### Change in volume per atom, distance to the site's neighbours and substitution energy calculated for silicon-doped crystals

The table contains 8 silicon-doped crystals together with their change in volume per atom, distance to the site's neighbours and substitution energy, which were calculated with PBE in the unnamed plane-wave code.

| crystal | crystal structure | defect | change in volume (%) | mean distance to neighbours (Å) | substitution energy (eV) |
|---|---|---|---|---|---|
| CeCu2Ge2 | I4/mmm | Si-doped, cell of 25 atoms | −0.8 | 2.39 | −0.184 |
| CrNiAs | P-62m | Si-doped, cell of 27 atoms | −1.3 | 2.39 | −0.517 |
| AlGaFeCo | P4mm | Si-doped, cell of 32 atoms | −0.9 | 2.42 | −0.885 |
| Al2SbAs | Cm | Si-doped, cell of 24 atoms | −0.3 | 2.47 | 1.607 |
| Al3GaInAs5 | R3m | Si-doped, cell of 40 atoms | 0.3 | 2.48 | 1.687 |
| Zr3CN2 | C2/m | Si-doped, cell of 24 atoms | 4.1 | 2.48 | 3.484 |
| GaInAsP | Cm | Si-doped, cell of 32 atoms | 0.4 | 2.48 | 1.298 |
| GaInSbAs | Pmm2 | Si-doped, cell of 32 atoms | 0.1 | 2.56 | 1.033 |

Crystals with a larger distance to the site's neighbours tended to have a larger change in volume per atom as well. The trend was broken by Si-doped GaInSbAs and Si-doped Zr3CN2: although the distance to the site's neighbours of Si-doped GaInSbAs (2.56 Å) was larger than that of Si-doped Zr3CN2 (2.48 Å), its change in volume per atom (0.1 %) was smaller than that of Si-doped Zr3CN2 (4.1 %). The mean distance to the site's neighbours was 2.51 Å for the 3 crystals that contain indium and 2.43 Å for the remaining ones. Only neutral defects were considered, with energies given relative to exchanging atoms with the pure elements.